Calculated mean nearest-neighbour distance and density for 11 crystals that contain germanium are tabulated here. Method: PBEsol, program: ABINIT 10.8.3. Mean atomic mass comes from the formula alone, not from the calculations.

| crystal | structure | mean nearest-neighbour distance (Å) | density (g/cm³) | mean atomic mass (u) |
|---|---|---|---|---|
| WGe3O8 | Immm | 1.924 | 7.3 | 44.1 |
| SiGe3O8 | C2/m | 1.824 | 5.8 | 31.2 |
| Ca3Ga3GeSn2H3 | R3 | 2.113 | 4.7 | 53.5 |
| Cr2GeC | P6_3/mmc | 2.113 | 7.2 | 47.2 |
| GeBi2Se4 | I-4m2 | 2.822 | 7.1 | 115.2 |
| Hf2SiGeO8 | Cmm2 | 1.869 | 7.8 | 48.8 |
| Mg4SiGeO8 | F-43m | 1.816 | 4.0 | 23.3 |
| GeO2 | Fd-3m | 1.719 | 2.8 | 34.9 |
| Sc2GeTe4 | I-4m2 | 2.883 | 5.7 | 96.1 |
| Cs2PtGe2 | P-3m1 | 2.805 | 4.5 | 121.2 |
| K2GeSnO4 | C2 | 2.051 | 4.1 | 41.7 |

The mean nearest-neighbour distance ranges from 1.719 Å for GeO2 to 2.883 Å for Sc2GeTe4. In most cases a larger mean nearest-neighbour distance comes with a higher mean atomic mass.

Sc2GeTe4 and Cs2PtGe2 run against this: Sc2GeTe4 has the larger mean nearest-neighbour distance (2.883 Å against 2.805 Å), yet its mean atomic mass is lower, 96.1 u against 121.2 u. Likewise, K2GeSnO4 has a larger mean nearest-neighbour distance than Hf2SiGeO8 (2.051 Å against 1.869 Å) while its mean atomic mass (41.7 u) is lower than that of Hf2SiGeO8 (48.8 u).